**Crystals of space group C2: density, formation energy and volume per atom**

The table below gives the density, formation energy and volume per atom of 9 crystals of space group C2, calculated with PBEsol in GPAW.

| crystal | density (g/cm³) | formation energy (eV/atom) | volume per atom (Å³) |
|---|---|---|---|
| WSi3O8 | 3.4 | -2.3807 | 16.30 |
| HfSi4GeO12 | 3.6 | -2.6312 | 14.10 |
| ZrHfSe2S2 | 4.5 | -1.0738 | 29.95 |
| Ti2SiGe3 | 6.3 | -0.5457 | 15.09 |
| Zr2SiGe3 | 6.9 | -0.6488 | 17.23 |
| TiTaSi3Ge | 7.4 | -0.5518 | 14.49 |
| CdAu3P6 | 7.7 | -0.0670 | 19.14 |
| Mo3SiGe5 | 8.6 | -0.2628 | 14.57 |
| Hf2SiGe3 | 9.9 | -0.5522 | 16.91 |

The largest volume per atom belongs to ZrHfSe2S2 (29.95 Å³), and the smallest volume per atom to HfSi4GeO12 (14.10 Å³). As far as this table shows, the volume per atom gives no clear indication of the formation energy. The series Ti2SiGe3 15.09 Å³, Zr2SiGe3 17.23 Å³, Hf2SiGe3 16.91 Å³ varies a single element down its group, but the volume per atom rises at some steps and falls at others.